For 19 films that contain bromine, the ionisation energy, band gap and electron affinity were calculated in VASP at the r2SCAN level and are listed below. Structures used here had been relaxed beforehand with PBEsol.

```
crystal             crystal structure                               film  ionisation energy (eV)  band gap (eV)  electron affinity (eV)
RbTiPBr2(11-20)                 P-6m2                              4.2 Å                     3.6            0.7                     2.9
LiCrPBr(11-20)                   P3m1                              7.0 Å                     4.9            0.4                     4.5
In2IBr(010)                      Amm2                             11.6 Å                     5.0            1.5                     3.5
Li3Ag2Br5(001)                      –            14 Å, Ag at the surface                     5.0            1.7                     3.4
Si2Ge2Br(010)                       –  13 Å, H-capped, Br at the surface                     5.4            0.5                     4.9
Tl3IBr2(11-20)                  P-6m2                              4.5 Å                     5.4            3.1                     2.3
CsKBr2(11-20)                       –             7 Å, Cs at the surface                     5.7            4.6                     1.1
CsBr(001)                   rock salt                              3.6 Å                     5.8            4.9                     0.9
Sc2BiBrO4(101)                 P4/mmm                              3.6 Å                     5.9            2.7                     3.3
K2BrCl(11-20)                    R-3m                              9.0 Å                     6.0            4.8                     1.1
Zr3Si3Br2N6F4(010)                  –             7 Å, Br at the surface                     6.0            3.2                     2.9
AgBr(11-20)                  wurtzite                              4.4 Å                     6.1            2.5                     3.5
Sr2Ca2H7Br(010)                     –            14 Å, Br at the surface                     6.1            3.6                     2.5
Rb2CaH3Br(001)                      –            15 Å, Br at the surface                     6.1            4.1                     2.1
CsPbBr3(010)                     Pnma                              9.1 Å                     6.1            3.6                     2.5
LiBr(001)                           –            14 Å, Li at the surface                     6.9            5.8                     1.1
Li4BrCl3(010)                    C2/m                              3.6 Å                     7.2            5.8                     1.4
Cs2SnBrCl5(100)                  I4mm                             11.1 Å                     7.3            2.9                     4.5
CaBrCl(111)                         –             8 Å, Br at the surface                     7.8            5.5                     2.3
```

Electron affinity ranges from 0.9 eV for CsBr(001) up to 4.9 eV for Si2Ge2Br(010). Where electron affinity is larger, band gap is usually smaller. Compare Cs2SnBrCl5(100) with RbTiPBr2(11-20). The electron affinity of Cs2SnBrCl5(100) is larger (4.5 eV against 2.9 eV), yet its band gap (2.9 eV) is larger than that of RbTiPBr2(11-20) (0.7 eV).